We calculated the effective hole mass, effective electron mass and volume per atom of 13 crystals of four elements with PBEsol, using VASP 6.6.1, and collected the results in this table. No calculation is needed for the mean atomic mass, since the formula fixes it.

```
crystal               mean atomic mass (u)  hole mass (mₑ)  electron mass (mₑ)  volume per atom (Å³)
Al3In2SbAs4 (Cm)                     73.20             0.1                0.06                 26.09
MgZn3Cd3Se7 (R3m)                    79.32             0.2                0.08                 25.36
Zn6TeSe4S (P3m1)                     72.32             0.3                0.09                 22.77
MgCd2Se2S (P2_1)                     73.19             0.4                0.14                 26.30
K2Na3CuSb2 (R3m)                     56.78             0.4                0.16                 29.23
Sc3AlGa3N7 (Cm)                      33.50             0.4                0.42                 10.13
SrAlSiH (P3m1)                       35.92             0.5                0.24                 18.42
YInCO (P6_3mc)                       57.93             0.5                0.27                 15.39
Sc3AlInN5 (Cm)                       34.67             0.6                0.49                 10.94
HfWH2O6 (R-3)                        46.03             0.7                0.62                  8.98
BaSrSi2N4 (Cmc2_1)                   42.14             0.8                0.43                 14.43
ScZn2InO5 (P6_3/mmc)                 41.17             1.0                0.24                 12.51
TiSiSn2O8 (P3m1)                     36.78             3.0                0.73                 24.37
```

The effective electron mass and the volume per atom mostly move in opposite directions, so a larger effective electron mass usually means a smaller volume per atom. Not every pair fits. The effective electron mass of TiSiSn2O8 is larger than that of ScZn2InO5 (0.73 mₑ against 0.24 mₑ), and still the volume per atom of TiSiSn2O8 is larger (24.37 Å³ against 12.51 Å³). A further case is K2Na3CuSb2 compared with MgZn3Cd3Se7. With 0.16 mₑ against 0.08 mₑ, the effective electron mass of K2Na3CuSb2 is larger, yet its volume per atom is larger: 29.23 Å³ for K2Na3CuSb2 and 25.36 Å³ for MgZn3Cd3Se7.